### A comparison of band gap and effective hole mass for crystals that contain nitrogen

For this report, the band gap and effective hole mass of 15 crystals that contain nitrogen were calculated with PBEsol using SIESTA 5.4.2, and the results are collected in the following table. These calculations start from crystal structures which had been relaxed with r2SCAN beforehand. The column for mean atomic mass follows from the formula alone and is therefore not a calculated result.

```
crystal,band gap (eV),mean atomic mass (u),hole mass (mₑ)
AlGaIn4N6 (Cm),0.704,53,0.30
TaCuN2 (R-3m),0.458,68,0.31
LuInN2 (I4_1/amd),1.024,79,0.36
Sc4InN5 (R-3m),0.396,36,0.39
Sc4InN5 (I4/m),0.861,36,0.42
Y4InN5 (R-3m),0.627,54,0.45
ScAl4InN6 (C2/m),2.325,29,0.48
ScAl2In3N6 (P2/m),0.953,44,0.51
Sc2AlIn2N5 (R3m),0.898,42,0.57
AlGa3InN5 (Cm),0.790,42,0.57
GaAl3N4 (Cm),3.589,26,0.60
Ga3AlN4 (Pm),2.491,37,0.60
Al3InN4 (Cm),2.556,31,0.61
Al2BN3 (P6_3mc),4.301,18,0.77
Sc2GaIn3N6 (Cm),1.338,49,0.94
```

- In most cases, the crystals with a larger band gap are also the ones whose effective hole mass is larger, so the two properties tend to rise together.
- When LuInN2 and AlGa3InN5 are compared, the tendency is reversed: LuInN2 has the larger band gap, 1.024 eV against 0.790 eV, yet its effective hole mass is smaller, 0.36 mₑ against 0.57 mₑ.
- The crystals GaAl3N4 and Sc2GaIn3N6 break the pattern as well, since GaAl3N4 combines the larger band gap of the two (3.589 eV vs. 1.338 eV) with a smaller effective hole mass (0.60 mₑ vs. 0.94 mₑ).
- The two ends of the range of effective hole mass are Sc2GaIn3N6, with the largest effective hole mass of 0.94 mₑ, and AlGaIn4N6, with the smallest effective hole mass of 0.30 mₑ.